Calculated values of electron affinity and ionisation energy across films with (11-20) faces that contain nitrogen

The table below lists the calculated electron affinity and ionisation energy of 20 films with (11-20) faces that contain nitrogen. All values were obtained with HSE06@PBE in GPAW 26.7.0. The crystal structures used here had been relaxed beforehand with a different method, PBEsol.

| crystal | crystal structure | film | electron affinity (eV) | ionisation energy (eV) |
|---|---|---|---|---|
| MgSiN2(11-20) | R3m | 7.7 Å | 2.876 | 5.7 |
| GaInN2(11-20) | P3m1 | 5.0 Å | 4.513 | 6.1 |
| AlBPN(11-20) | R3m | 7.9 Å | 3.859 | 5.6 |
| MgGeN2(11-20) | P3m1 | 4.8 Å | 4.045 | 6.1 |
| AlGaInN3(11-20) | P3m1 | 8.1 Å | 4.078 | 6.1 |
| Al3InN4(11-20) | P3m1 | 8.0 Å | 3.621 | 6.1 |
| BaSrNF(11-20) | R3m | 3.8 Å | 1.337 | 2.7 |
| YNbSN2(11-20) | P-6m2 | 5.5 Å | 3.869 | 6.0 |
| Al3Ga5In2N10(11-20) | – | 8 Å, In at the surface | 3.769 | 6.3 |
| AlBN2(11-20) | R3m | 7.1 Å | 2.375 | 5.7 |
| Al2GaInN4(11-20) | P3m1 | 8.1 Å | 3.793 | 6.2 |
| ZnSiN2(11-20) | P3m1 | 7.6 Å | 3.668 | 6.2 |
| GaN(11-20) | R-3m | 9.4 Å | 3.496 | 4.9 |
| AlIn3N4(11-20) | P3m1 | 5.1 Å | 4.533 | 5.9 |
| BN(11-20) | wurtzite | 8.9 Å | 2.225 | 7.5 |
| Li3N(11-20) | P6/mmm | 12.6 Å | 2.742 | 4.4 |
| GaAlN2(11-20) | P3m1 | 9.4 Å | 3.105 | 6.7 |
| InAlN2(11-20) | P3m1 | 9.9 Å | 4.004 | 6.1 |
| Li4NCl(11-20) | R-3m | 7.2 Å | 1.808 | 4.3 |
| AlB2N3(11-20) | P3m1 | 8.2 Å | 2.571 | 6.2 |

Sorting the crystals by electron affinity brings no visible order to their ionisation energy. Of all the entries, AlIn3N4(11-20) reaches the largest electron affinity, 4.533 eV, whereas BaSrNF(11-20) shows the smallest, 1.337 eV.